Films that contain gold: surface energy and work function

For 8 films that contain gold I have computed the surface energy and work function with PBE, using Quantum ESPRESSO. The results are collected in the table below.

```
crystal,crystal structure,film,surface energy (J/m²),work function (eV)
ScAu2(001),I4/mmm,17.6 Å,1.4,4.811
Ag3Au(0001),P6_3/mmc,9.6 Å,0.7,4.569
Li4Mg2GaAu(11-20),R3m,11.5 Å,0.8,3.748
Au2Pd(001),Cmcm,6.2 Å,1.2,5.209
SrAu2(11-20),P6/mmm,9.6 Å,0.7,3.537
In2Au(100),P4/nmm,3.5 Å,0.4,3.943
MnCo2Au(110),Pmm2,4.3 Å,1.5,4.675
Tl2Au(101),I4/mcm,9.1 Å,0.3,3.613
```

The largest work function in the table belongs to Au2Pd(001) and the smallest to SrAu2(11-20). A larger work function goes, in most cases, with a higher surface energy. A counterexample: Au2Pd(001) (work function 5.209 eV, surface energy 1.2 J/m²) and MnCo2Au(110) (work function 4.675 eV, surface energy 1.5 J/m²). The work function of Au2Pd(001) is larger, yet its surface energy is lower.